# Calculated effective electron mass and band gap for crystals that contain potassium

Calculations with PBE in GPAW gave the effective electron mass and band gap listed here. The table holds 10 crystals that contain potassium. Mean atomic mass comes from the formula alone. No calculation is needed.

```
crystal    structure  mean atomic mass (u)  electron mass (mₑ)  band gap (eV)
CsK3I2Br2     I4/mmm                  83.0               0.385          3.810
KNa2SbBr6       P4/m                  68.6               0.190          0.775
K2CuBiCl6      Fm-3m                  56.3               0.382          0.910
KLiBr2        P4/mmm                  51.5               0.420          2.998
K5NaSe3        P-62m                  50.6               0.266          1.182
RbKCd2F6       Fm-3m                  46.3               0.443          3.072
K5AgS3         P-62m                  44.4               0.317          1.143
K8SeS3         Pm-3m                  40.7               0.353          2.246
KSrCO3F        P-6m2                  29.4               0.613          4.106
KCO2            Pbam                  20.8               1.469          2.778
```

- The effective electron mass ranges from 0.190 mₑ for KNa2SbBr6 to 1.469 mₑ for KCO2.
- As a rule, a larger effective electron mass comes with a larger band gap. The rule is not strict.
- KCO2 and CsK3I2Br2 are one exception. The effective electron mass of KCO2 is larger (1.469 mₑ against 0.385 mₑ). But its band gap is smaller (2.778 eV against 3.810 eV).
- The effective electron mass of CsK3I2Br2 is 0.385 mₑ. For K2CuBiCl6, it is 0.382 mₑ, nearly the same. But the band gap values are 3.810 eV and 0.910 eV.